Mean nearest-neighbour distance and band gap across a set of crystals that contain selenium

We calculated the mean nearest-neighbour distance and band gap of 12 crystals that contain selenium with PBEsol+D3(BJ), running the calculations in SIESTA 5.4.2. The table gathers the results. The mean atomic mass in the table is not a result of the calculations. It follows directly from the chemical formula.

| crystal | structure | mean nearest-neighbour distance (Å) | mean atomic mass (u) | band gap (eV) |
|---|---|---|---|---|
| Cd2TeSe | P-4m2 | 2.65 | 107.85 | 0.64 |
| Bi2SeO2 | I4/mmm | 2.50 | 105.79 | 0.51 |
| CdSe | zinc blende | 2.60 | 95.69 | 0.69 |
| SnSe2 | CdI2 type | 2.73 | 92.22 | 0.00 |
| Ga2TeSe | P-6m2 | 2.50 | 86.50 | 0.19 |
| Ga2TeSe | P-3m1 | 2.50 | 86.50 | 0.25 |
| Zn7Se3S4 | R3m | 2.32 | 58.77 | 1.68 |
| Zn3SeS2 | Imm2 | 2.33 | 56.54 | 1.98 |
| K2Se | antifluorite | 3.24 | 52.39 | 2.34 |
| MgSe | P6_3mc | 2.56 | 51.64 | 2.76 |
| KNaSe | half-Heusler | 3.08 | 47.02 | 2.27 |
| Na2Se | antifluorite | 2.88 | 41.65 | 2.24 |

Scanning the band gap column, you will find the largest value for MgSe, at 2.76 eV, and the smallest for SnSe2, at 0.00 eV. Sort the rows by band gap and the mean atomic mass mostly drops as you go, so a larger band gap usually means a lower mean atomic mass. Not every pair follows this rule. Cd2TeSe has a larger band gap than SnSe2 (0.64 eV against 0.00 eV), yet its mean atomic mass is higher: 107.85 u against 92.22 u. A mean band gap of 0.36 eV for the 3 crystals that contain tellurium stands against 1.61 eV for all the others.

As a rule, band gaps from PBEsol+D3(BJ) come out smaller than the measured ones.